Comparison of crystals that contain arsenic by calculated elastic constant C12, shear modulus, density and elastic constant C11

For 10 crystals that contain arsenic, the elastic constant C12, shear modulus, density and elastic constant C11 were calculated with PET-OMAD-S using UPET, and the results are given in the table.

```
crystal               C12 (GPa)  shear modulus (GPa)  density (g/cm³)  C11 (GPa)
Ga4In4Bi4Sb3As (R3m)       28.5                   18              6.5      65.78
Cd6As3P (R-3m)             49.5                   16              6.2      79.65
AlIn4Sb3As2 (R3m)          30.4                   22              5.4      80.03
InAs (Pa-3)                36.0                   25              6.1      85.71
GaIn4SbAs4 (I-4m2)         25.9                   24              5.6      89.23
In5SbAs2P2 (R3m)           37.1                   25              5.3      89.85
Ga2AsP (I-42d)             52.3                   41              4.8     107.58
AlIn2As2P (I-4m2)          27.7                   29              4.8     108.37
AlGa7As6N2 (R3)            55.8                   46              5.7     146.46
TaAs (rock salt)           80.7                   38             12.0     332.61
```

Crystals with a higher shear modulus tend to have a higher elastic constant C11 as well. Counter to the trend, Ga4In4Bi4Sb3As shows an elastic constant C11 of 65.78 GPa, which is lower than the 79.65 GPa found for Cd6As3P, even though Ga4In4Bi4Sb3As has the higher shear modulus (18 GPa against 16 GPa).

The 6 crystals that contain indium have a mean elastic constant C11 of 86.50 GPa, compared with 166.58 GPa for the remaining crystals. Values of the elastic constant C11 range from 65.78 GPa for Ga4In4Bi4Sb3As to 332.61 GPa for TaAs.